The table below lists the distance to the site's neighbours and change in volume per atom of 10 point defects in crystals that contain oxygen. I calculated all values with SevenNet-l3i5 in SevenNet 0.13.0.

| crystal | crystal structure | defect | mean distance to neighbours (Å) | change in volume (%) |
|---|---|---|---|---|
| BaTiO3 | Pmm2 | 16.7% C, +1.5% biaxial strain in the (100) plane | 2.0539 | 1.57 |
| SrO | rock salt | 6.25% Ag | 2.6772 | -0.97 |
| K2TaSbO6 | Fm-3m | Cl-doped, cell of 40 atoms | 2.3132 | 3.57 |
| ZrHf3O8 | P-4m2 | Ge-doped, cell of 24 atoms | 1.9567 | -3.03 |
| LaCuO2 | R-3m | Mg-doped, cell of 32 atoms | 1.8639 | 0.24 |
| Al3InO6 | R3 | Zr-doped, cell of 40 atoms | 2.1369 | 3.61 |
| HfTiPb2O6 | R3m | 12.5% Ag | 2.6047 | -2.28 |
| Ta2O5 | Pmmn | 12.5% Rh | 1.9817 | -0.69 |
| Zr3HfO8 | P-4m2 | 16.7% Y | 2.2683 | 3.60 |
| YGaO3 | P6_3cm | Se-doped, cell of 30 atoms | 2.3124 | 4.98 |

In this table I find no clear connection between the distance to the site's neighbours and the change in volume per atom. SrO with 6.25% Ag has the largest distance to the site's neighbours here (2.6772 Å), while Mg-doped LaCuO2 sits at the other end with 1.8639 Å.